Crystals of four elements compared by minimum optical phonon frequency, formation energy and longitudinal speed of sound

The table lists minimum optical phonon frequency, formation energy and longitudinal speed of sound for 6 crystals of four elements, calculated with MACE-MPA-0 in MACE.

| crystal | structure | min. optical phonon at Γ (cm⁻¹) | formation energy (eV/atom) | longitudinal speed of sound (km/s) |
|---|---|---|---|---|
| ZrTiCrN3 | Imm2 | 119.6 | -1.2574 | 7.40 |
| GaCu2BS4 | I-42m | 87.1 | -0.4306 | 5.69 |
| ScIn2Cu3O6 | P-3m1 | 27.1 | -1.6885 | 5.41 |
| AlIn2As2P | Imm2 | 61.7 | -0.3335 | 4.75 |
| PtIr7SiGe7 | Cm | 36.8 | -0.4011 | 4.42 |
| GaAg2BiO4 | P-3m1 | 28.8 | -1.0054 | 4.11 |

There is a tendency for the minimum optical phonon frequency to be higher in crystals whose longitudinal speed of sound is higher. ScIn2Cu3O6 and PtIr7SiGe7 go against this. The longitudinal speed of sound is 5.41 km/s for ScIn2Cu3O6 and 4.42 km/s for PtIr7SiGe7, while the minimum optical phonon frequency is 27.1 cm⁻¹ for ScIn2Cu3O6 and 36.8 cm⁻¹ for PtIr7SiGe7, so ScIn2Cu3O6 has the lower minimum optical phonon frequency despite its higher longitudinal speed of sound. The longitudinal speed of sound ranges from 4.11 km/s for GaAg2BiO4 up to 7.40 km/s for ZrTiCrN3.

Not all of the crystals listed here are necessarily possible to make, and calculations of this kind cannot tell. Some exist only on paper.